For each of 8 arsenic vacancies in crystals that contain arsenic, density of states near the Fermi level and defect formation energy are given. These were obtained with PBE, run in CP2K.

```
crystal     crystal structure                                                               defect  DOS within 0.4 eV of the Fermi level (states/eV per atom)  defect formation energy (eV)
Nb2AsP                   Imm2  As vacancy, +2% biaxial strain in the (001) plane, cell of 35 atoms                                                      0.440                           3.9
SrNi2As2               I4/mmm  As vacancy, +3% biaxial strain in the (001) plane, cell of 24 atoms                                                      0.581                           1.7
Pd3Pb2As                 R-3m                                         As vacancy, cell of 23 atoms                                                      0.519                           1.6
SrPd2As2               I4/mmm                                         As vacancy, cell of 24 atoms                                                      0.456                           1.4
CoNiSi2As2                R3m           As vacancy (next to 3 Co, 1 Ni and 6 Si), cell of 23 atoms                                                      0.503                           1.1
CoAuAs2                 P-3m1                                         As vacancy, cell of 35 atoms                                                      0.702                           1.0
Sn4As3                   R-3m                           As vacancy (site 1 of 2), cell of 27 atoms                                                      0.354                           0.9
In2SbAs                  R-3m                                         As vacancy, cell of 27 atoms                                                      0.467                           0.5
```

The defect formation energy and the density of states near the Fermi level appear unrelated here. Of all entries, the As vacancy in CoAuAs2 has the highest density of states near the Fermi level (0.702 states/eV per atom) and the As vacancy in Sn4As3 the lowest (0.354 states/eV per atom).